Crystals of space group P1 and their estimated Vickers hardness, density and bulk modulus

For 10 crystals of space group P1, the estimated Vickers hardness, density and bulk modulus were calculated with PET-OMat-S. The calculations were run in UPET, and the results are collected in the table below. The mean atomic mass requires no calculation of the crystal. It is fixed by the composition.

| crystal | estimated Vickers hardness (GPa) | mean atomic mass (u) | density (g/cm³) | bulk modulus (GPa) |
|---|---|---|---|---|
| GaIn5As2P4 | 5 | 76.46 | 4.805 | 56 |
| Al2InB3Sb5As | 5 | 73.74 | 5.119 | 60 |
| Al6GaBP8 | 8 | 30.64 | 2.600 | 86 |
| AlGa10InSb8As4 | 4 | 88.03 | 5.159 | 47 |
| Si8Ge3Sn | 8 | 46.77 | 3.494 | 74 |
| AlGa2In3As6 | 4 | 80.03 | 5.009 | 54 |
| Al2GaInSb4 | 4 | 90.69 | 4.759 | 45 |
| Ga6As3PN2 | 8 | 58.51 | 5.273 | 85 |
| Al2Ga4As3P3 | 6 | 54.21 | 4.047 | 69 |
| Si8GeSn3 | 7 | 54.45 | 3.772 | 67 |

In general, the bulk modulus rises with the estimated Vickers hardness, though not in every case. Si8GeSn3 and Al2Ga4As3P3 run against this tendency. Si8GeSn3 has the higher estimated Vickers hardness (7 GPa against 6 GPa), yet its bulk modulus is lower (67 GPa against 69 GPa). The mean bulk modulus is 52 GPa for the 5 crystals that contain indium. It is 76 GPa for all other crystals in the table. These calculations say nothing about whether every crystal listed can be made. Some of the crystals exist only on paper.